### Shear modulus, mean nearest-neighbour distance, elastic constant C12 and longitudinal speed of sound across crystals that contain sulfur

The shear modulus, mean nearest-neighbour distance, elastic constant C12 and longitudinal speed of sound of 12 crystals that contain sulfur were calculated with LDA in VASP and are gathered in the table that follows.

\begin{tabular}{lrrrrr}
\hline
crystal & structure & shear modulus (GPa) & mean nearest-neighbour distance (Å) & C12 (GPa) & longitudinal speed of sound (km/s) \\
\hline
K2S & antifluorite & 10.7 & 3.12 & 16 & 4.40 \\
Pb2SeS & R-3m & 33.9 & 2.96 & 33 & 3.62 \\
Hg6TeSe3S2 & P3m1 & 14.3 & 2.59 & 50 & 3.06 \\
ZrS & rock salt & 66.1 & 2.57 & 47 & 6.37 \\
MgS & rock salt & 58.5 & 2.57 & 43 & 7.64 \\
Mg5SeS4 & I4/mmm & 55.6 & 2.55 & 45 & 7.03 \\
YInAg2S4 & I-4 & 9.0 & 2.47 & 61 & 4.09 \\
Zn3Cd2Se2S3 & R3m & 24.9 & 2.40 & 57 & 4.54 \\
Zn3CdSe3S & R3m & 26.5 & 2.38 & 51 & 4.43 \\
ZnS & wurtzite & 36.4 & 2.30 & 66 & 5.57 \\
BeCdSeS & P3m1 & 28.7 & 2.22 & 48 & 4.76 \\
Zn4SO7 & F-43m & 35.0 & 1.76 & 143 & 6.32 \\
\hline
\end{tabular}

The highest shear modulus in the set belongs to ZrS (66.1 GPa), and the lowest belongs to YInAg2S4 (9.0 GPa). As a rule, though with exceptions, a crystal whose shear modulus is higher also has a higher longitudinal speed of sound. Not every pair follows it, however. For Pb2SeS the shear modulus is 33.9 GPa and for Zn3Cd2Se2S3 it is 24.9 GPa, so Pb2SeS has the higher shear modulus, but its longitudinal speed of sound of 3.62 km/s is lower than the 4.54 km/s found for Zn3Cd2Se2S3. It should be kept in mind that calculations like these cannot tell whether all of the crystals are realisable, and some have never been made.